Listed below are 13 crystals of space group Pa-3 with their entropy at 298 K, lattice parameter a and bulk modulus. These are calculated values, obtained with PBEsol in VASP.

```
crystal  entropy at 298 K (J/(K·mol of atoms))   a (Å)  bulk modulus (GPa)
FeTe2                                       31  6.1783                 115
RuTe2                                       32  6.3753                 131
SiP2                                        19  5.6920                 120
NiAs2                                       29  5.7109                 134
RuS2                                        19  5.5794                 197
PtBi2                                       47  6.7229                  95
RuSe2                                       27  5.9191                 161
PdAs2                                       31  5.9871                 129
PdSb2                                       39  6.4614                 103
OsS2                                        20  5.6086                 221
PtP2                                        21  5.6941                 197
RhSe2                                       34  5.9909                 135
CuSe2                                       39  6.0491                  79
```

Down the group, the entropy at 298 K becomes larger at each step, as the series RuS2 19 J/(K·mol of atoms), RuSe2 27 J/(K·mol of atoms), RuTe2 32 J/(K·mol of atoms) shows. Crystals with a higher entropy at 298 K tend, on the whole, to have a larger lattice parameter a as well. This does not hold for RhSe2 and FeTe2. The entropy at 298 K of RhSe2 is higher, at 34 J/(K·mol of atoms) against 31 J/(K·mol of atoms), but its lattice parameter a is smaller, at 5.9909 Å against 6.1783 Å. A further exception concerns CuSe2 and RuTe2: CuSe2 has the higher entropy at 298 K of the two (39 J/(K·mol of atoms) against 32 J/(K·mol of atoms)), yet its lattice parameter a is smaller than that of RuTe2 (6.0491 Å against 6.3753 Å).